## Computed defect formation energy, maximum shift of a host atom and outward shift of the neighbours for point defects in crystals that contain cobalt

The table below collects the defect formation energy, maximum shift of a host atom and outward shift of the neighbours for 11 point defects in crystals that contain cobalt, computed with MACE-MPA-0 in MACE.

```
crystal	crystal structure	defect	defect formation energy (eV)	max. shift of a host atom (Å)	mean outward shift of neighbours (Å)
Co4Si3Ge	R3	Si-on-Ge antisite, cell of 32 atoms	-0.89	0.0	-0.03
AlCoNiRu	F-43m	Ni-on-Co antisite, cell of 32 atoms	-0.28	0.0	0.00
CoPd3	Cu3Au type	Co vacancy, cell of 31 atoms	0.74	0.0	0.00
Al5Co4Pt	P4/mmm	Co vacancy (site 2 of 2), cell of 39 atoms	1.28	0.0	-0.04
Fe2Co3	I4/mmm	Co vacancy (14-fold site), cell of 24 atoms	1.49	0.1	-0.02
Ti3Co3SiGe2	P-6	Co-on-Ti antisite, cell of 27 atoms	1.64	0.3	-0.04
Co4NiSi10	C2/m	Si vacancy (site 3 of 5), cell of 44 atoms	1.77	0.1	0.04
MnCoNi6	P4/mmm	Ni vacancy (next to 4 Co and 8 Ni), cell of 31 atoms	1.82	0.0	-0.04
LaCoSi	P4/nmm	Co-on-Si antisite, cell of 24 atoms	2.47	0.1	-0.01
SrCo2As2	I4/mmm	As vacancy, cell of 24 atoms	2.87	0.1	-0.06
ZrCo2Si2	I4/mmm	Si-on-Zr antisite, cell of 25 atoms	3.82	0.1	0.00
```

If we look down the outward shift of the neighbours column, the Si vacancy in Co4NiSi10 has the largest outward shift of the neighbours, 0.04 Å, while the As vacancy in SrCo2As2 has the smallest outward shift of the neighbours, -0.06 Å. There is no obvious connection in this table between the outward shift of the neighbours of a crystal and its defect formation energy. On average, the 3 crystals that contain nickel come to an outward shift of the neighbours of 0.00 Å, while the remaining crystals average -0.03 Å. Energies of the defects are for atoms exchanged with the pure elements, and the defects are neutral.